### Crystals that contain selenium: density and volume per atom

The table covers 16 crystals that contain selenium. Their density and volume per atom were not measured but calculated, using LDA as implemented in SIESTA. The mean atomic mass was worked out from the formula and was not part of the computed results.

| crystal | mean atomic mass (u) | density (g/cm³) | volume per atom (Å³) |
|---|---|---|---|
| WMoSeS3 (P3m1) | 76 | 7.15 | 17.6 |
| TaW3Se6S2 (Pm) | 106 | 9.17 | 19.2 |
| TaW3Te3Se5 (Pm) | 126 | 9.63 | 21.7 |
| Cd2SeS (Amm2) | 84 | 6.39 | 21.8 |
| GeSnSe3S (Pm) | 77 | 5.68 | 22.4 |
| NbMoTe2Se2 (Pm) | 100 | 7.31 | 22.8 |
| ZrHfSe4 (P-4m2) | 98 | 7.10 | 22.8 |
| MgAl2Se4 (R-3m) | 56 | 4.00 | 23.4 |
| Cd4Te2SeS (P4/mmm) | 102 | 7.13 | 23.7 |
| ZnCdHgSe3 (P3m1) | 103 | 6.71 | 25.4 |
| Cd2SeS (P3m1) | 84 | 5.42 | 25.7 |
| Sc4Te5Se (Cm) | 90 | 5.69 | 26.2 |
| RbZn2AsSe (I-4m2) | 74 | 4.51 | 27.3 |
| Cd4HgSe5 (I-4m2) | 105 | 6.20 | 28.0 |
| In4TeSe2S (P3m1) | 97 | 5.61 | 28.7 |
| BiSbTe2Se (C2/m) | 133 | 7.33 | 30.1 |

A higher density tended to go with a higher mean atomic mass in this table. An example that did not follow was WMoSeS3 against Cd4HgSe5. The density was 7.15 g/cm³ for WMoSeS3 and 6.20 g/cm³ for Cd4HgSe5, yet the mean atomic mass of WMoSeS3 (76 u) was lower than that of Cd4HgSe5 (105 u). Cd4HgSe5 is the less dense of the two although its atoms are heavier. The reason is that they take up more room, with a volume per atom of 28.0 Å³ against 17.6 Å³ for WMoSeS3. Averaged over the 3 crystals that contain tungsten, the density was 8.65 g/cm³. For the remaining crystals the mean was 6.08 g/cm³. Some of the crystals listed here exist only on paper. The calculations did not establish whether each of them can be made.